For 9 sulfur vacancies we calculated the defect formation energy and gap between filled and empty levels with r2SCAN, using GPAW, and collected the results in the table below.

```
crystal   crystal structure                                      defect  defect formation energy (eV)  gap between filled and empty levels (eV)
CsGaS2                 C2/c                 S vacancy, cell of 31 atoms                         2.679                                     2.726
ZnCd3S4               P-43m                 S vacancy, cell of 31 atoms                         2.869                                     2.228
MgCdS2                 R-3m                 S vacancy, cell of 27 atoms                         3.041                                     1.851
SiS                       –          S vacancy, sheet, cell of 47 atoms                         1.305                                     0.540
MgSc2S4              spinel                 S vacancy, cell of 27 atoms                         4.745                                     0.426
Pb5Se2S3               R-3m   S vacancy (site 1 of 2), cell of 29 atoms                         2.439                                     0.406
Y2CS                   R-3m                 S vacancy, cell of 27 atoms                         5.005                                     0.026
ZrSeS                  Imma                 S vacancy, cell of 23 atoms                         3.443                                     0.000
PbSnS2                 Pmmm  S vacancy (next to 6 Pb), cell of 23 atoms                         2.416                                     0.000
```

Sorting by defect formation energy does not put the crystals in any recognisable order of gap between filled and empty levels. Each defect is neutral. Its energy is for atoms taken from or returned to the pure elements.